The change in volume per atom and gap between filled and empty levels shown here for 8 point defects in crystals that contain oxygen are calculated values. The unnamed code was used, with PBEsol as the method.

```json
[
  {"crystal": "SiO2", "crystal structure": "P3_221", "defect": "Pb-doped, cell of 27 atoms", "change in volume (%)": 4.635, "gap between filled and empty levels (eV)": 2.49},
  {"crystal": "NaNO3", "crystal structure": "R-3c", "defect": "Ge-doped, cell of 30 atoms", "change in volume (%)": 4.533, "gap between filled and empty levels (eV)": 0.00},
  {"crystal": "La2O3", "crystal structure": "P-3m1", "defect": "Cl-doped, cell of 30 atoms", "change in volume (%)": 3.486, "gap between filled and empty levels (eV)": 0.00},
  {"crystal": "Cu2O", "crystal structure": "Pn-3m", "defect": "Mn-doped, cell of 24 atoms", "change in volume (%)": 0.863, "gap between filled and empty levels (eV)": 0.00},
  {"crystal": "TiSi3O8", "crystal structure": "P2/m", "defect": "Nb-doped, cell of 48 atoms", "change in volume (%)": 0.854, "gap between filled and empty levels (eV)": 0.00},
  {"crystal": "In2Ge2O7", "crystal structure": "Fd-3m", "defect": "Ga-doped, cell of 44 atoms", "change in volume (%)": 0.620, "gap between filled and empty levels (eV)": 0.00},
  {"crystal": "GaAgO2", "crystal structure": "R-3m", "defect": "Au-doped, cell of 28 atoms", "change in volume (%)": 0.080, "gap between filled and empty levels (eV)": 0.60},
  {"crystal": "HfO2", "crystal structure": "Pca2_1", "defect": "Cu-doped, cell of 24 atoms", "change in volume (%)": -1.402, "gap between filled and empty levels (eV)": 0.28}
]
```

No clear relation between gap between filled and empty levels and change in volume per atom is seen in this table. The largest change in volume per atom in the table is found for Pb-doped SiO2 (4.635 %), the smallest for Cu-doped HfO2 (−1.402 %).